Below are 7 indium-doped crystals. For each, distance to the site's neighbours and substitution energy were calculated with MACE-MPA-0, using MACE.

```json
[
  {"crystal": "ZnAl2O4", "crystal structure": "spinel", "defect": "In-doped, cell of 28 atoms", "mean distance to neighbours (Å)": 2.0453, "substitution energy (eV)": 1.460},
  {"crystal": "LiCdC12", "crystal structure": "P6/mmm", "defect": "In-doped, cell of 56 atoms", "mean distance to neighbours (Å)": 3.6683, "substitution energy (eV)": 0.175},
  {"crystal": "ZnSiN2", "crystal structure": "I-42d", "defect": "In-doped, cell of 32 atoms", "mean distance to neighbours (Å)": 2.1557, "substitution energy (eV)": 1.216},
  {"crystal": "Al3Ga3As4P2", "crystal structure": "P3m1", "defect": "In-doped, cell of 36 atoms", "mean distance to neighbours (Å)": 2.5943, "substitution energy (eV)": 0.545},
  {"crystal": "MgSnAs2", "crystal structure": "I-42d", "defect": "In-doped, cell of 32 atoms", "mean distance to neighbours (Å)": 2.6544, "substitution energy (eV)": -0.145},
  {"crystal": "GeSe2", "crystal structure": "–", "defect": "In-doped, sheet, cell of 36 atoms", "mean distance to neighbours (Å)": 2.7662, "substitution energy (eV)": -0.498},
  {"crystal": "Cu2ZnSnS4", "crystal structure": "Pmn2_1", "defect": "In-doped, cell of 32 atoms", "mean distance to neighbours (Å)": 2.5198, "substitution energy (eV)": 0.515}
]
```

Sorted by substitution energy, the crystals show a mostly falling distance to the site's neighbours. A crystal with a higher substitution energy usually has a smaller distance to the site's neighbours. In-doped LiCdC12 does not follow this. Its substitution energy is higher than that of In-doped MgSnAs2, 0.175 eV against -0.145 eV. Yet its distance to the site's neighbours is larger: 3.6683 Å against 2.6544 Å. We consider neutral defects only. The reference for exchanged atoms is the pure elements.